## Maximum shift of a host atom and outward shift of the neighbours in point defects in crystals that contain lead

Below are 8 point defects in crystals that contain lead. For each, the table gives maximum shift of a host atom and outward shift of the neighbours, calculated with r2SCAN in VASP 6.6.1.

```json
[
  {"crystal": "Pb2TeSe", "crystal structure": "Cm", "defect": "Pb-on-Se antisite (site 2 of 3), cell of 24 atoms", "max. shift of a host atom (Å)": 0.120, "mean outward shift of neighbours (Å)": 0.06},
  {"crystal": "Sn2Pb3S5", "crystal structure": "C2/m", "defect": "Pb-on-S antisite (site 1 of 3), cell of 30 atoms", "max. shift of a host atom (Å)": 0.270, "mean outward shift of neighbours (Å)": 0.09},
  {"crystal": "PbSnS2", "crystal structure": "Pmmm", "defect": "Sn-on-Pb antisite (site 1 of 2), cell of 24 atoms", "max. shift of a host atom (Å)": 0.046, "mean outward shift of neighbours (Å)": -0.04},
  {"crystal": "PbBi2Te4", "crystal structure": "–", "defect": "Bi vacancy, sheet, cell of 27 atoms", "max. shift of a host atom (Å)": 0.953, "mean outward shift of neighbours (Å)": 0.20},
  {"crystal": "Lu2Pd2Pb", "crystal structure": "P4/mbm", "defect": "Lu vacancy, cell of 29 atoms", "max. shift of a host atom (Å)": 0.141, "mean outward shift of neighbours (Å)": -0.04},
  {"crystal": "CaPb3", "crystal structure": "Cu3Au type", "defect": "Ca-on-Pb antisite, cell of 32 atoms", "max. shift of a host atom (Å)": 0.172, "mean outward shift of neighbours (Å)": 0.02},
  {"crystal": "Rb2PbCl6", "crystal structure": "Fm-3m", "defect": "Rb vacancy, cell of 35 atoms", "max. shift of a host atom (Å)": 0.079, "mean outward shift of neighbours (Å)": 0.08},
  {"crystal": "Ti2SnPb3O9", "crystal structure": "P4mm", "defect": "Ti vacancy (site 2 of 2), cell of 29 atoms", "max. shift of a host atom (Å)": 0.356, "mean outward shift of neighbours (Å)": 0.13}
]
```

Maximum shift of a host atom and outward shift of the neighbours tend to move together. Where the maximum shift of a host atom is larger, the outward shift of the neighbours is mostly larger. Not every crystal fits. The Lu vacancy in Lu2Pd2Pb has a larger maximum shift of a host atom than the Rb vacancy in Rb2PbCl6 (0.141 Å against 0.079 Å), but a smaller outward shift of the neighbours (-0.04 Å against 0.08 Å).